Crystals that contain bismuth: transverse speed of sound, Young's modulus and elastic constant C12

For 21 crystals that contain bismuth I calculated the transverse speed of sound, Young's modulus and elastic constant C12 with PBEsol, using VASP 6.6.1, and collected the results below. Calculations like these don't tell us whether all of these crystals can actually be made. Some of them exist only on paper.

```
crystal        structure  transverse speed of sound (km/s)  Young's modulus (GPa)  C12 (GPa)
CaPbBi2           P4/mmm                             1.085                     31      40.94
Au2SnBi            P-6m2                             1.297                     59      81.46
Sr2CaBi2           P-3m1                             1.523                     34      26.77
Bi4Se3              R-3m                             1.559                     54      31.50
LiBiH6               R-3                             1.626                     31       6.88
Ga2InBi2As         I-4m2                             1.664                     50      28.26
VFeBi       half-Heusler                             1.684                     84     102.26
Cs2LiBiCl6         Fm-3m                             1.696                     29      15.12
BaSrBiCl          P4/mmm                             1.738                     40      29.10
GaInBiAs           P-4m2                             1.755                     53      28.40
BaAgBi          P6_3/mmc                             1.775                     62      35.81
RhBi           NiAs type                             1.956                    128     113.77
InNi3Bi            P-6m2                             2.060                    119     133.43
In4BiP3            I-42m                             2.147                     67      44.33
LuBi2IO4          P4/mmm                             2.178                    110      87.73
Al2GaBiAs2         I-4m2                             2.485                     82      23.07
RuBiO3               R3c                             2.491                    169     214.63
ZrCoBi      half-Heusler                             2.595                    178      70.39
ScInBi2O6            R-3                             2.671                    141      88.39
Sc3BiO6               R3                             3.419                    179     142.83
Li7BiO6               R3                             3.473                    128      51.24
```

Li7BiO6 has the highest transverse speed of sound in the table at 3.473 km/s, and CaPbBi2 the lowest at 1.085 km/s. Young's modulus and transverse speed of sound tend to move together here. The crystals with a higher Young's modulus mostly show a higher transverse speed of sound. Au2SnBi and Cs2LiBiCl6 go against this. Au2SnBi has the higher Young's modulus of the two (59 GPa against 29 GPa), yet its transverse speed of sound is lower: 1.297 km/s against 1.696 km/s. The same thing happens with RhBi and Al2GaBiAs2. With 128 GPa, RhBi has the higher Young's modulus (against 82 GPa for Al2GaBiAs2), but its transverse speed of sound is lower: 1.956 km/s against 2.485 km/s. Splitting the table: 5 crystals contain oxygen, and their mean transverse speed of sound is 2.846 km/s, against 1.790 km/s for the remaining ones.